Values of electron affinity and ionisation energy are given for 11 films with (010) faces. They were obtained from PBE+D3(BJ) calculations run in VASP. Structures: relaxed with PBE prior to these calculations.

```
crystal	crystal structure	film	electron affinity (eV)	ionisation energy (eV)
Ga3SbAs2(010)	Imm2	6.3 Å	4.54	4.58
Sn3PbO8(010)	Cmmm	10.4 Å	6.96	7.21
Al4InAs2P3(010)	Cm	4.0 Å	3.68	5.72
AlAgSeS(010)	Cc	4.2 Å	3.49	6.21
Cu2SnS3(010)	Cc	17.4 Å	4.89	4.91
GaAlN2(010)	Cm	7.9 Å	3.63	5.70
MgZn3O4(010)	Amm2	7.9 Å	5.79	5.86
BiSeI(010)	Pnma	4.2 Å	3.96	6.00
AlGa2P3(010)	Imm2	5.8 Å	5.10	5.58
Zn3TeSeS(010)	Cm	8.2 Å	3.67	5.64
Al2Ga2InAs5(010)	Cm	8.2 Å	3.98	5.12
```

No crystal in the table exceeds Sn3PbO8(010) in ionisation energy (7.21 eV), and none falls below Ga3SbAs2(010) (4.58 eV). No clear relation between ionisation energy and electron affinity appears in this table.